Data brief on point defects in crystals that contain oxygen: defect formation energy and maximum atomic spin moment

I ran PBE calculations in VASP on 16 point defects in crystals that contain oxygen, and the table below collects their defect formation energy and maximum atomic spin moment.

```
crystal	crystal structure	defect	defect formation energy (eV)	max. spin moment of an atom (μB)
BaTiO3	Amm2	Ti vacancy, cell of 29 atoms	13.8	0.398
Na2TaNbO6	R-3	Na-on-Nb antisite, cell of 40 atoms	13.2	0.361
HfSn3O8	Pmmm	Sn vacancy (site 1 of 3), cell of 23 atoms	11.7	0.479
Al2O3	R-3	Al vacancy (site 3 of 3), cell of 39 atoms	10.8	0.436
SiSn3O8	C2/m	Sn vacancy (site 1 of 2), cell of 35 atoms	10.0	0.547
GaInCdO4	Imma	In vacancy, cell of 27 atoms	8.0	0.350
BaBe3O4	P-62c	Be vacancy (4-fold site), cell of 63 atoms	7.9	0.270
MgZnO2	R-3m	Mg vacancy, cell of 27 atoms	7.0	0.156
MgZn4O5	R3m	Zn vacancy (site 1 of 4), cell of 29 atoms	5.3	0.322
V3Al3C4O4	Pm	O vacancy (next to 3 V), cell of 27 atoms	4.6	1.331
Y2O3	R-3c	Y vacancy, cell of 29 atoms	4.1	0.458
InNi2SbO6	R3	Sb-on-In antisite, cell of 40 atoms	1.4	1.573
TiMnO3	R3c	Mn vacancy, cell of 39 atoms	1.2	4.283
Ba2VSbO6	P4/mmm	H interstitial, cell of 31 atoms	0.6	1.675
MnIn2FeO6	P-6m2	O interstitial, cell of 31 atoms	-0.3	3.518
Mn3O4	I4_1/amd	Mn vacancy (site 1 of 2), cell of 27 atoms	-2.0	4.340
```

I see a tendency for a larger maximum atomic spin moment to go with a lower defect formation energy. It is not without exceptions. Compare the Sn vacancy in HfSn3O8 with the Zn vacancy in MgZn4O5: the Sn vacancy in HfSn3O8 has the larger maximum atomic spin moment (0.479 μB versus 0.322 μB), but a defect formation energy (11.7 eV) that is higher than that of the Zn vacancy in MgZn4O5 (5.3 eV).

I find another exception in the Ti vacancy in BaTiO3 and the Mg vacancy in MgZnO2: the Ti vacancy in BaTiO3 has the larger maximum atomic spin moment of the two (0.398 μB versus 0.156 μB) and still shows a higher defect formation energy (13.8 eV versus 7.0 eV). I find the largest maximum atomic spin moment for the Mn vacancy in Mn3O4 (4.340 μB) and the smallest for the Mg vacancy in MgZnO2 (0.156 μB). The 3 crystals that contain manganese have a mean maximum atomic spin moment of 4.047 μB. The others average 0.643 μB. All defects are neutral. Their energies refer to atoms exchanged with the pure elements.